# Density and mean nearest-neighbour distance of crystals of space group R-3m that contain platinum

10 crystals of space group R-3m that contain platinum. Columns: density and mean nearest-neighbour distance. Values calculated with CHGNet 0.3.0, run in the chgnet package. Note on mean atomic mass: derived from the formula only.

| crystal | density (g/cm³) | mean atomic mass (u) | mean nearest-neighbour distance (Å) |
|---|---|---|---|
| CoCu3Pt4O8 | 10.641 | 72.4 | 1.9557 |
| RbKPt2O3 | 4.443 | 80.4 | 2.2945 |
| FePt | 15.061 | 125.5 | 2.6615 |
| NiPt | 15.616 | 126.9 | 2.6303 |
| CoPt | 15.496 | 127.0 | 2.6530 |
| CuPt | 15.327 | 129.3 | 2.6723 |
| AgPt | 15.201 | 151.5 | 2.8232 |
| CdPt | 14.430 | 153.7 | 2.8479 |
| FePt3 | 18.120 | 160.3 | 2.6508 |
| AuPt | 19.288 | 196.0 | 2.8629 |

Where the mean atomic mass is higher, the mean nearest-neighbour distance is mostly larger too. FePt3 and CuPt go against the trend. Mean atomic mass: 160.3 u and 129.3 u. Mean nearest-neighbour distance: 2.6508 Å and 2.6723 Å, so the mean nearest-neighbour distance of FePt3 is smaller. AuPt has the largest mean nearest-neighbour distance in the table, 2.8629 Å. CoCu3Pt4O8 has the smallest, 1.9557 Å. Replacing one element down its group raises the mean nearest-neighbour distance each time: CuPt 2.6723 Å, AgPt 2.8232 Å, AuPt 2.8629 Å.